### Minimum direct gap and effective electron mass of crystals of space group Pm

The values in the table are computed ones: the minimum direct gap and effective electron mass of 8 crystals of space group Pm, from SCAN runs in VASP. Before these calculations, the structures had already been relaxed with PBEsol. The mean atomic mass in the table is not a result of the calculations but follows directly from the formula.

| crystal | mean atomic mass (u) | minimum direct gap (eV) | electron mass (mₑ) |
|---|---|---|---|
| Al3InN4 | 31.5 | 2.56 | 0.26 |
| HfTi3O8 | 37.5 | 3.65 | 1.75 |
| Ba2SrTi3O9 | 43.3 | 2.74 | 0.71 |
| Ga3InN4 | 47.5 | 1.28 | 0.13 |
| Hf2SiGeO8 | 48.8 | 3.14 | 0.50 |
| SiGePb2O8 | 53.6 | 0.41 | 0.28 |
| Al2In4SbP5 | 65.8 | 0.60 | 0.12 |
| TiSn2Pb3O9 | 70.1 | 2.58 | 0.45 |

The effective electron mass spans the range from 0.12 mₑ for Al2In4SbP5 to 1.75 mₑ for HfTi3O8. There is a tendency in the table: a larger effective electron mass mostly comes with a larger minimum direct gap. Compare SiGePb2O8 with Ga3InN4. Although SiGePb2O8 has a larger effective electron mass (0.28 mₑ versus 0.13 mₑ), its minimum direct gap is smaller (0.41 eV versus 1.28 eV). Calculations of this kind do not tell us whether all of these crystals can actually be made. Some of them exist only on paper.